### Germanium vacancies in crystals that contain oxygen: calculated maximum shift of a host atom, maximum atomic spin moment and outward shift of the neighbours

Calculations with PBE in VASP supply the maximum shift of a host atom, maximum atomic spin moment and outward shift of the neighbours of 7 germanium vacancies in crystals that contain oxygen, and the table collects the results.

| crystal | crystal structure | defect | max. shift of a host atom (Å) | max. spin moment of an atom (μB) | mean outward shift of neighbours (Å) |
|---|---|---|---|---|---|
| MgGeO3 | R32 | Ge vacancy, cell of 39 atoms | 0.245 | 0.5 | 0.21 |
| GeFe2O4 | spinel | Ge vacancy, cell of 27 atoms | 0.257 | 3.8 | 0.25 |
| MgZnGe2O6 | R3 | Ge vacancy (site 1 of 2), cell of 39 atoms | 0.383 | 0.5 | 0.26 |
| Zn2GeSnO6 | R3 | Ge vacancy, cell of 39 atoms | 0.389 | 0.3 | 0.19 |
| MgZnGeO4 | I2_12_12_1 | Ge vacancy, cell of 27 atoms | 0.414 | 0.7 | 0.18 |
| ZnCdGe2O6 | R3 | Ge vacancy (site 1 of 2), cell of 39 atoms | 0.561 | 0.4 | 0.37 |
| HfGeO4 | Cmmm | Ge vacancy, cell of 23 atoms | 0.631 | 0.8 | 0.29 |

Comparing the maximum atomic spin moment with the maximum shift of a host atom across the table, we find no consistent pattern connecting them. Of all the crystals in the table, the Ge vacancy in GeFe2O4 has the largest maximum atomic spin moment, at 3.8 μB, whereas the Ge vacancy in Zn2GeSnO6 has the smallest maximum atomic spin moment, at 0.3 μB. A mean maximum atomic spin moment of 0.5 μB is found for the 4 crystals that contain zinc, against 1.7 μB for all the rest.